Young's modulus, bulk modulus and elastic constant C11 across crystals that contain oxygen

This covers 20 crystals that contain oxygen. For each one the table gives Young's modulus, bulk modulus and elastic constant C11, calculated with rigid-ion Morse in LAMMPS 22 Jul 2025.

\begin{tabular}{lrrr}
\hline
crystal & Young's modulus (GPa) & bulk modulus (GPa) & C11 (GPa) \\
\hline
Mg2Zn2GeSn3O12 (R3) & 177.57 & 157.86 & 305.8 \\
ZnSnO3 (R-3) & 155.13 & 148.82 & 289.8 \\
Sc2ZnO4 (R3m) & 149.17 & 167.43 & 276.9 \\
Mg4ZnO5 (R-3m) & 257.76 & 172.43 & 312.4 \\
Ba3ZrTi2O9 (P-3m1) & 227.17 & 166.33 & 298.3 \\
SrMgO2 (P4/mmm) & 138.33 & 95.52 & 164.8 \\
Ba3Zr2O7 (I4/mmm) & 171.06 & 131.01 & 304.9 \\
SnSiO4 (P-42\_1m) & 314.44 & 249.72 & 377.3 \\
ZrO2 (rutile) & 302.10 & 263.70 & 335.4 \\
TiO2 (Pa-3) & 277.28 & 238.83 & 387.8 \\
SnO2 (Fd-3m) & 40.02 & 76.47 & 86.0 \\
Mg2Ge3O8 (P6\_3mc) & 178.44 & 167.68 & 359.0 \\
ZrMn2SnO6 (R3) & 231.75 & 171.25 & 285.8 \\
Sr3Al2O6 (I4/mmm) & 97.71 & 119.95 & 157.9 \\
MgTiO3 (R3c) & 264.24 & 194.77 & 344.7 \\
Ba2SrZr3O9 (P4/mmm) & 258.50 & 180.68 & 383.1 \\
Mg2ZrSiO6 (R3) & 192.16 & 158.36 & 331.8 \\
Ba7CaZr8O24 (Pm-3m) & 257.69 & 181.03 & 378.2 \\
BaSrZr2O6 (I-42m) & 243.23 & 158.22 & 252.7 \\
Sc4ZrTi2O12 (R-3) & 282.76 & 218.56 & 382.3 \\
\hline
\end{tabular}

If you sort by elastic constant C11, the bulk modulus mostly rises along with it. A higher elastic constant C11 tends to mean a higher bulk modulus. Ba2SrZr3O9 and ZrO2 go against this. Ba2SrZr3O9 has the higher elastic constant C11 of the two (383.1 GPa against 335.4 GPa), but its bulk modulus is lower: 180.68 GPa against 263.70 GPa. Likewise for Mg2Zn2GeSn3O12 and Sc2ZnO4. For Mg2Zn2GeSn3O12 the elastic constant C11 is 305.8 GPa, for Sc2ZnO4 it is 276.9 GPa. So Mg2Zn2GeSn3O12 has the higher elastic constant C11. But the bulk modulus of Mg2Zn2GeSn3O12 (157.86 GPa) is lower than that of Sc2ZnO4 (167.43 GPa). The elastic constant C11 is almost equal for ZrO2 (335.4 GPa) and Mg2ZrSiO6 (331.8 GPa). The bulk modulus is not. It is 263.70 GPa for ZrO2 and 158.36 GPa for Mg2ZrSiO6. SnO2 has the lowest elastic constant C11 here, 86.0 GPa. At the other end is TiO2, with 387.8 GPa. Keep in mind that some of these crystals exist only on paper. The calculations do not tell us whether all of them can be made.